Electron mean free path at 300 K, volume per atom and product of resistivity and mean free path of crystals of space group Fmm2

Collected below are 10 crystals of space group Fmm2 and their electron mean free path at 300 K, volume per atom and product of resistivity and mean free path, each value the result of an r2SCAN calculation in the unnamed code.

```
crystal     electron mean free path at 300 K (nm)  volume per atom (Å³)  resistivity × mean free path (×10⁻¹⁶ Ω m²)
V3MoSi2                                       1.8                 13.46                                        10.4
Ta3MoSi2                                      2.8                 15.63                                        13.0
Ta3WSi2                                       3.3                 15.60                                        13.2
Ti3MoSi2                                      3.4                 15.04                                        13.5
Zr3MoSi2                                      4.1                 17.84                                        15.7
TiTa3Si2                                      4.3                 15.83                                        14.2
ZrTa2NbSi2                                    4.4                 16.79                                        13.9
ZrTa3Si2                                      4.5                 16.72                                        14.6
Zr3WSi2                                       4.7                 17.75                                        15.3
ZrHfTa2Si2                                    5.8                 17.23                                        14.6
```

As a rule, product of resistivity and mean free path and volume per atom rise together in this table. The tendency has exceptions, among them Ti3MoSi2 and Ta3MoSi2. Although the product of resistivity and mean free path of Ti3MoSi2 is larger, at 13.5 ×10⁻¹⁶ Ω m² against 13.0 ×10⁻¹⁶ Ω m², its volume per atom is smaller: 15.04 Å³ against 15.63 Å³.

Zr3MoSi2 tops the list for volume per atom with 17.84 Å³, while V3MoSi2 comes last with 13.46 Å³. Among the 5 crystals that contain zirconium, the mean volume per atom is 17.27 Å³. For all the others it is 15.11 Å³.